## Crystals of the Cu3Au type and their calculated density, mean nearest-neighbour distance, heat capacity at 300 K and entropy at 298 K

Listed below are the calculated density, mean nearest-neighbour distance, heat capacity at 300 K and entropy at 298 K of 14 crystals of the Cu3Au type. All values come from PET-OMAD-S calculations carried out in UPET 0.3.1.

```json
[
  {"crystal": "CuRh3", "density (g/cm³)": 11.8, "mean nearest-neighbour distance (Å)": 2.6441, "isobaric heat capacity at 300 K (J/(K·mol of atoms))": 24, "entropy at 298 K (J/(K·mol of atoms))": 32.38},
  {"crystal": "ZnPt3", "density (g/cm³)": 18.6, "mean nearest-neighbour distance (Å)": 2.7383, "isobaric heat capacity at 300 K (J/(K·mol of atoms))": 25, "entropy at 298 K (J/(K·mol of atoms))": 40.06},
  {"crystal": "InCu3", "density (g/cm³)": 9.3, "mean nearest-neighbour distance (Å)": 2.6819, "isobaric heat capacity at 300 K (J/(K·mol of atoms))": 25, "entropy at 298 K (J/(K·mol of atoms))": 38.75},
  {"crystal": "Pt3Rh", "density (g/cm³)": 19.6, "mean nearest-neighbour distance (Å)": 2.7440, "isobaric heat capacity at 300 K (J/(K·mol of atoms))": 24, "entropy at 298 K (J/(K·mol of atoms))": 37.06},
  {"crystal": "Ag3Sn", "density (g/cm³)": 10.1, "mean nearest-neighbour distance (Å)": 2.9508, "isobaric heat capacity at 300 K (J/(K·mol of atoms))": 25, "entropy at 298 K (J/(K·mol of atoms))": 46.75},
  {"crystal": "NbZn3", "density (g/cm³)": 8.2, "mean nearest-neighbour distance (Å)": 2.7422, "isobaric heat capacity at 300 K (J/(K·mol of atoms))": 24, "entropy at 298 K (J/(K·mol of atoms))": 33.41},
  {"crystal": "VIr3", "density (g/cm³)": 19.1, "mean nearest-neighbour distance (Å)": 2.6825, "isobaric heat capacity at 300 K (J/(K·mol of atoms))": 24, "entropy at 298 K (J/(K·mol of atoms))": 32.84},
  {"crystal": "ZrPt3", "density (g/cm³)": 17.6, "mean nearest-neighbour distance (Å)": 2.8247, "isobaric heat capacity at 300 K (J/(K·mol of atoms))": 25, "entropy at 298 K (J/(K·mol of atoms))": 38.04},
  {"crystal": "Au3Pd", "density (g/cm³)": 17.8, "mean nearest-neighbour distance (Å)": 2.8438, "isobaric heat capacity at 300 K (J/(K·mol of atoms))": 25, "entropy at 298 K (J/(K·mol of atoms))": 43.17},
  {"crystal": "AgIr3", "density (g/cm³)": 19.4, "mean nearest-neighbour distance (Å)": 2.7441, "isobaric heat capacity at 300 K (J/(K·mol of atoms))": 25, "entropy at 298 K (J/(K·mol of atoms))": 39.41},
  {"crystal": "Pd3Pt", "density (g/cm³)": 14.6, "mean nearest-neighbour distance (Å)": 2.7440, "isobaric heat capacity at 300 K (J/(K·mol of atoms))": 25, "entropy at 298 K (J/(K·mol of atoms))": 35.98},
  {"crystal": "Al3In", "density (g/cm³)": 4.4, "mean nearest-neighbour distance (Å)": 2.9752, "isobaric heat capacity at 300 K (J/(K·mol of atoms))": 24, "entropy at 298 K (J/(K·mol of atoms))": 37.20},
  {"crystal": "NiMo3", "density (g/cm³)": 10.3, "mean nearest-neighbour distance (Å)": 2.7065, "isobaric heat capacity at 300 K (J/(K·mol of atoms))": 24, "entropy at 298 K (J/(K·mol of atoms))": 32.98},
  {"crystal": "LiGa3", "density (g/cm³)": 5.7, "mean nearest-neighbour distance (Å)": 2.8203, "isobaric heat capacity at 300 K (J/(K·mol of atoms))": 26, "entropy at 298 K (J/(K·mol of atoms))": 38.43}
]
```

Crystals with a higher entropy at 298 K tend to have a higher heat capacity at 300 K as well. An exception is found in Ag3Sn and LiGa3: although the entropy at 298 K of Ag3Sn is higher (46.75 J/(K·mol of atoms) against 38.43 J/(K·mol of atoms)), its heat capacity at 300 K is lower than that of LiGa3 (25 J/(K·mol of atoms) against 26 J/(K·mol of atoms)). Of all crystals listed, Ag3Sn has the highest entropy at 298 K (46.75 J/(K·mol of atoms)), while CuRh3 has the lowest (32.38 J/(K·mol of atoms)).